### Calculated Young's modulus, elastic constant C11 and Poisson's ratio of crystals that contain oxygen

Calculations with PET-OMat-S in UPET provide the Young's modulus, elastic constant C11 and Poisson's ratio of 12 crystals that contain oxygen, which are set out in the table below.

<table>
<tr><th>crystal</th><th>structure</th><th>Young's modulus (GPa)</th><th>C11 (GPa)</th><th>Poisson's ratio</th></tr>
<tr><td>V2IrRuO6</td><td>R3</td><td>114</td><td>230.8</td><td>0.4084</td></tr>
<tr><td>LaHfTaO6</td><td>P312</td><td>147</td><td>264.7</td><td>0.3191</td></tr>
<tr><td>Li2NbSbO6</td><td>R-3</td><td>226</td><td>261.5</td><td>0.2308</td></tr>
<tr><td>Zr2HfSiO8</td><td>I-42m</td><td>135</td><td>334.9</td><td>0.3944</td></tr>
<tr><td>MgO</td><td>wurtzite</td><td>123</td><td>184.4</td><td>0.3154</td></tr>
<tr><td>WO3</td><td>ReO3 type</td><td>316</td><td>590.0</td><td>0.2605</td></tr>
<tr><td>Sr2VGaO6</td><td>P4/mmm</td><td>223</td><td>264.8</td><td>0.2505</td></tr>
<tr><td>Hf2MnZnO6</td><td>R3</td><td>120</td><td>273.5</td><td>0.3614</td></tr>
<tr><td>SrRuNO2</td><td>P4/mmm</td><td>205</td><td>221.4</td><td>0.2969</td></tr>
<tr><td>SnO2</td><td>Pa-3</td><td>250</td><td>311.1</td><td>0.2785</td></tr>
<tr><td>ZrHfGe2O8</td><td>P422</td><td>205</td><td>321.7</td><td>0.3443</td></tr>
<tr><td>AlInCdO4</td><td>R3m</td><td>118</td><td>196.3</td><td>0.3642</td></tr>
</table>

Within this set, V2IrRuO6 has the highest Poisson's ratio, at 0.4084, whereas Li2NbSbO6 has the lowest Poisson's ratio, at 0.2308. In most cases, a crystal whose Young's modulus is higher than that of another has the lower Poisson's ratio of the two, though some pairs depart from this pattern. An exception can be seen in Zr2HfSiO8 compared with Hf2MnZnO6, since Zr2HfSiO8 has a higher Young's modulus (135 GPa as opposed to 120 GPa) but a higher Poisson's ratio (0.3944 as opposed to 0.3614). A further exception is found for WO3 and Li2NbSbO6. Of the two, WO3 has the higher Young's modulus (316 GPa against 226 GPa), yet its Poisson's ratio of 0.2605 is higher than the 0.2308 of Li2NbSbO6. Taken as a group, the 4 crystals that contain hafnium show a mean Poisson's ratio of 0.3548, compared with 0.3007 for the others.

These results say nothing about whether each crystal can be made in practice, and some of the structures considered are purely hypothetical.